## Results for crystals of space group P-3m1 that contain palladium: elastic constant C13, maximum zone-centre phonon frequency without LO shift, elastic constant C44 and bulk modulus

The table lists the elastic constant C13, maximum zone-centre phonon frequency without LO shift, elastic constant C44 and bulk modulus of 11 crystals of space group P-3m1 that contain palladium, calculated with PET-OMat-S in UPET.

| crystal | C13 (GPa) | max. phonon at Γ, no LO shift (cm⁻¹) | C44 (GPa) | bulk modulus (GPa) |
|---|---|---|---|---|
| Au5Pd3Sn8 | 62.67 | 178 | 28 | 77.3 |
| InPdSn2 | 38.71 | 176 | 16 | 53.5 |
| NiPdBi2 | 66.90 | 198 | 40 | 87.6 |
| AuPd5Sn6 | 87.11 | 196 | 46 | 94.2 |
| Co3Pd | 103.79 | 275 | 63 | 176.6 |
| Mn2Pd | -0.68 | 249 | 51 | 77.5 |
| HgPd2Se3 | 31.93 | 234 | 12 | 44.2 |
| Co3Pd2 | 113.26 | 276 | 43 | 181.3 |
| Ni3PdSi2 | 122.90 | 383 | 60 | 187.7 |
| Co6Pd | 91.72 | 290 | 71 | 171.2 |
| In2Pd9Sn | 98.59 | 188 | 35 | 140.9 |

At 71 GPa, the elastic constant C44 of Co6Pd is the highest in the set. The elastic constant C44 of HgPd2Se3, 12 GPa, is the lowest. There is a positive tendency: where the elastic constant C44 is higher, the maximum zone-centre phonon frequency without LO shift is usually higher. The tendency does not hold for In2Pd9Sn and HgPd2Se3. Although In2Pd9Sn has a higher elastic constant C44 (35 GPa against 12 GPa), its maximum zone-centre phonon frequency without LO shift is lower (188 cm⁻¹ against 234 cm⁻¹). The 3 crystals that contain cobalt have a mean elastic constant C44 of 59 GPa, against 36 GPa for the others.